The table lists the volume per atom and density of 8 crystals of three elements, as calculated with GFN1-xTB in tblite. The mean atomic mass is given by the formula of each crystal and does not come from the calculations.

| crystal | mean atomic mass (u) | volume per atom (Å³) | density (g/cm³) |
|---|---|---|---|
| Cu2HgI4 (P-42m) | 119 | 34.0 | 5.82 |
| In7Sb2P5 (R3m) | 86 | 28.5 | 5.00 |
| W3MoS8 (R3m) | 75 | 17.0 | 7.35 |
| Ga7As6P (R3m) | 69 | 23.8 | 4.83 |
| AlGa4As5 (Imm2) | 68 | 23.6 | 4.80 |
| Ga3AlAs4 (P-43m) | 67 | 23.4 | 4.75 |
| Ga3InP4 (R3m) | 56 | 23.2 | 4.02 |
| Al6AsP5 (R3) | 33 | 21.4 | 2.53 |

On the whole, a higher mean atomic mass goes together with a higher density in this table. An exception is found in Cu2HgI4 and W3MoS8: although the mean atomic mass of Cu2HgI4 is higher (119 u against 75 u), its density is lower than that of W3MoS8 (5.82 g/cm³ against 7.35 g/cm³). Cu2HgI4 is less dense than W3MoS8 despite its heavier atoms. Since density is the mean atomic mass over the volume per atom, this follows from the larger volume per atom of Cu2HgI4, 34.0 Å³ against 17.0 Å³. Among the crystals listed, 4 contain phosphorus. Their mean density is 4.09 g/cm³, compared with 5.68 g/cm³ for the rest.